Calculated with PBE in VASP, the ionisation energy, electron affinity and band gap of 12 films that contain strontium are collected in the table below. The crystal structures had been relaxed with PBEsol before these calculations.

```
crystal            crystal structure                     film  ionisation energy (eV)  electron affinity (eV)  band gap (eV)
SrMg2Bi2(11-20)                P-3m1                    9.6 Å                     4.0                   3.317           0.69
SrAl2Si2(11-20)                P-3m1                    8.4 Å                     3.6                   3.213           0.43
SrCaAl4Si4(11-20)                  –   8 Å, Sr at the surface                     3.4                   3.155           0.27
SrMgS2(001)                        –  10 Å, Sr at the surface                     4.5                   2.519           1.95
Sr2Si(010)                      Pnma                   10.2 Å                     2.6                   2.450           0.17
Ba3Sr2S5(110)                      –  11 Å, Sr at the surface                     4.1                   2.442           1.65
SrTiO3(100)                   I4/mcm                    5.5 Å                     5.5                   2.326           3.17
SrZnNF(100)                   P4/nmm                    3.7 Å                     3.0                   2.110           0.88
Sr2PH(11-20)                    P3m1                    4.4 Å                     3.2                   1.746           1.45
SrSiN2(010)                   P2_1/c                    3.6 Å                     3.2                   1.702           1.49
BaSr4O5(010)                    Immm                   10.4 Å                     3.5                   1.122           2.33
SrF2(110)                          –   8 Å, Sr at the surface                     6.6                   0.983           5.58
```

Taken over the whole table, a smaller band gap is mostly found together with a larger electron affinity. An exception is SrMgS2(001) against SrZnNF(100): SrMgS2(001) has the larger electron affinity of the two (2.519 eV against 2.110 eV), yet its band gap of 1.95 eV is larger than that of SrZnNF(100) (0.88 eV). Of all entries, SrMg2Bi2(11-20) shows the largest electron affinity and SrF2(110) the smallest, with 3.317 eV and 0.983 eV respectively.